Density and volume per atom computed for crystals that contain tantalum

The table lists the density and volume per atom of 7 crystals that contain tantalum, calculated with PBEsol in GPAW. The mean atomic mass was obtained from the formula and is not an output of the runs.

| crystal | structure | mean atomic mass (u) | density (g/cm³) | volume per atom (Å³) |
|---|---|---|---|---|
| Ta2VW3C6 | Cm | 86.37 | 13.74 | 10.44 |
| ScTaGe2O6 | P4/mmm | 46.72 | 6.13 | 12.65 |
| Ta8C5 | R-3m | 115.97 | 14.92 | 12.91 |
| TaSiGe | P3_212 | 93.89 | 10.33 | 15.10 |
| Ta5Si3 | I4/mcm | 123.63 | 13.10 | 15.67 |
| TaGe | I4_1md | 126.79 | 11.99 | 17.56 |
| Ta2Ge2BiSb | P4mm | 139.65 | 12.01 | 19.31 |

The volume per atom ranges from 10.44 Å³ for Ta2VW3C6 to 19.31 Å³ for Ta2Ge2BiSb. There is a tendency for the volume per atom to be larger when the mean atomic mass is higher.

Ta2VW3C6 and ScTaGe2O6 go against this tendency. Ta2VW3C6 has the higher mean atomic mass (86.37 u against 46.72 u), yet its volume per atom is smaller: 10.44 Å³ against 12.65 Å³. The mean volume per atom is 16.16 Å³ among the 4 crystals that contain germanium and 13.01 Å³ among the rest. Keep in mind that such calculations do not show whether a crystal can be made. Some of the crystals listed exist only on paper.